The table below lists defect formation energy, maximum shift of a host atom and outward shift of the neighbours for 14 point defects in crystals that contain titanium, calculated with PET-OMat-S in UPET.

```
crystal    crystal structure                                                                                defect  defect formation energy (eV)  max. shift of a host atom (Å)  mean outward shift of neighbours (Å)
ZrTiSi4                 Amm2                                            Si vacancy (site 4 of 4), cell of 53 atoms                          1.46                          0.098                                   0.0
TiSiO4                 I-4m2          Si-on-Ti antisite, −1.5% biaxial strain in the (001) plane, cell of 24 atoms                          1.07                          0.166                                  -0.2
Ti5Nb2N7                C2/m                                            Ti vacancy (site 1 of 3), cell of 41 atoms                          2.34                          0.125                                   0.1
Ti4In2CN               P-3m1                                            Ti vacancy (next to 3 C), cell of 31 atoms                          4.55                          0.084                                   0.1
TiNbB2                  Amm2                                                          Ti vacancy, cell of 27 atoms                          4.68                          0.103                                   0.0
TiSeS                      –                                             Se-on-S antisite, sheet, cell of 36 atoms                          0.30                          0.030                                   0.0
HfTiC2                  R-3m                                                   Ti-on-Hf antisite, cell of 28 atoms                          0.35                          0.050                                   0.0
Zr2TiSnS8               C2/m                            Sn-on-S antisite (next to 1 Sn and 2 Zr), cell of 24 atoms                          0.74                          0.606                                   0.0
HfTiNbC3                P3m1                                                   Nb-on-Hf antisite, cell of 24 atoms                          0.86                          0.026                                   0.0
Ti8C5                   R-3m                                             C vacancy (site 3 of 3), cell of 25 atoms                          1.89                          0.073                                   0.1
Hf3TiSe8                   –                                            Se-on-Hf antisite, sheet, cell of 36 atoms                          4.87                          0.061                                   0.0
HfTiO4                  C2/m                                                   Hf-on-Ti antisite, cell of 36 atoms                         -1.42                          0.100                                   0.1
HfTi3CN3                 R3m  Ti vacancy (site 1 of 3), +4.5% biaxial strain in the (0001) plane, cell of 31 atoms                          3.14                          0.108                                   0.1
TiNbRu2O8               Cmm2                                     Nb-on-Ru antisite (site 1 of 2), cell of 24 atoms                         -4.62                          0.210                                   0.0
```

There is no clear link between defect formation energy and outward shift of the neighbours in this set.

Here the defects carry no charge, and the energies assume that atoms are exchanged with the pure elements.